Computed work function, mean nearest-neighbour distance and density of states near the Fermi level of films that contain platinum

For 8 films that contain platinum, the table gives the work function, mean nearest-neighbour distance and density of states near the Fermi level as calculated with rev-vdW-DF2. The calculations were run in CP2K.

| crystal | crystal structure | film | work function (eV) | mean nearest-neighbour distance (Å) | DOS within 0.2 eV of the Fermi level (states/eV per atom) |
|---|---|---|---|---|---|
| PtGe2(100) | – | 12 Å, Ge at the surface | 4.90 | 2.49 | 0.536 |
| VPt2(001) | Immm | 12.6 Å | 5.45 | 2.69 | 1.149 |
| Pt2Ge3Pb(100) | – | 12 Å, Pb at the surface | 4.22 | 2.56 | 0.527 |
| Ti5Ni3Pt2(010) | – | 10 Å, Pt at the surface | 4.90 | 2.49 | 1.196 |
| AlPt2Ge3(100) | – | 12 Å, Al at the surface | 4.46 | 2.48 | 0.543 |
| Nb3Pt2W3Si6Ge4(100) | – | 12 Å, Pt at the surface | 5.02 | 2.65 | 0.523 |
| Pt2SiGe(010) | Pmc2_1 | 6.0 Å | 4.96 | 2.39 | 0.588 |
| Pt2Si(101) | I4/mmm | 6.6 Å | 5.27 | 2.42 | 0.230 |

Knowing the mean nearest-neighbour distance of one of these crystals doesn't tell you much about its density of states near the Fermi level. Ti5Ni3Pt2(010) and AlPt2Ge3(100) are a useful pair here: almost the same mean nearest-neighbour distance (2.49 Å versus 2.48 Å), but a clearly different density of states near the Fermi level (1.196 states/eV per atom versus 0.543 states/eV per atom). Ti5Ni3Pt2(010) has the highest density of states near the Fermi level in the table, 1.196 states/eV per atom, and Pt2Si(101) the lowest, 0.230 states/eV per atom. Taking the 3 crystals that contain silicon on their own, their density of states near the Fermi level averages 0.447 states/eV per atom, against 0.790 states/eV per atom for the rest.